## Mean nearest-neighbour distance and Debye temperature across crystals of three elements

This brief covers 10 crystals of three elements. The mean nearest-neighbour distance and Debye temperature in the table come from my PBE+D4 calculations in CP2K. The mean atomic mass needs no calculation. It is fixed by the formula.

| crystal | mean nearest-neighbour distance (Å) | mean atomic mass (u) | elastic Debye temperature (K) |
|---|---|---|---|
| CsRb3H4 (Pm-3m) | 3.0375 | 49.17 | 190.2 |
| Al4BiSb3 (P-4m2) | 2.6847 | 85.27 | 264.6 |
| BaLiCl3 (cubic perovskite) | 2.6275 | 50.12 | 288.2 |
| Cd2SeS (P-4m2) | 2.5858 | 83.96 | 189.2 |
| Cd4SeS3 (P-43m) | 2.5690 | 78.10 | 196.2 |
| KBiO2 (R-3m) | 2.5350 | 70.02 | 310.2 |
| Zn2SeS (P-4m2) | 2.3744 | 60.45 | 302.9 |
| BaLiH3 (cubic perovskite) | 2.1439 | 29.46 | 458.6 |
| GaBP2 (R3m) | 2.0642 | 35.62 | 617.3 |
| Al2PN (Pmc2_1) | 2.0221 | 24.74 | 665.4 |

- As a rule, the Debye temperature is lower where the mean nearest-neighbour distance is larger, with some exceptions.
- I note an exception in Al4BiSb3 and Cd2SeS. The mean nearest-neighbour distance is 2.6847 Å for Al4BiSb3 and 2.5858 Å for Cd2SeS, and the Debye temperature is 264.6 K and 189.2 K, so the Debye temperature of Al4BiSb3 is higher.
- Al2PN has the highest Debye temperature here (665.4 K), while Cd2SeS has the lowest (189.2 K).
- The 3 crystals that contain selenium have a mean Debye temperature of 229.4 K. The others average 399.2 K.